Using SIESTA with PW91, we computed the band gap and electron affinity of 8 films with (001) faces that contain oxygen. The results are listed in the table. All crystals had first been relaxed with PBEsol, and these structures were then used for the calculations.

| crystal | crystal structure | film | band gap (eV) | electron affinity (eV) |
|---|---|---|---|---|
| ScAlSi2O7(001) | – | 9 Å, Sc at the surface | 2.72 | 0.382 |
| NaClO4(001) | Cmcm | 14.2 Å | 5.67 | 1.699 |
| Al2Si2O7(001) | – | 9 Å, Al at the surface | 4.85 | 2.138 |
| LiAlO2(001) | P4_12_12 | 6.3 Å | 3.93 | 2.514 |
| HfO2(001) | P2_1/c | 5.2 Å | 4.29 | 2.673 |
| HfSO(001) | P2_13 | 8.5 Å | 2.13 | 2.951 |
| SiGeO4(001) | P2_1 | 21.1 Å | 2.66 | 5.334 |
| MnO2(001) | Pnma | 4.6 Å | 0.63 | 5.758 |

- The electron affinity ranged from 0.382 eV for ScAlSi2O7(001) to 5.758 eV for MnO2(001).
- Crystals with a larger electron affinity tended to have a smaller band gap.
- An exception to this was Al2Si2O7(001): its electron affinity (2.138 eV) was larger than that of ScAlSi2O7(001) (0.382 eV), but its band gap (4.85 eV) was larger than that of ScAlSi2O7(001) (2.72 eV).
- The 3 crystals that contain aluminium had a mean electron affinity of 1.678 eV, while the mean for the remaining crystals was 3.683 eV.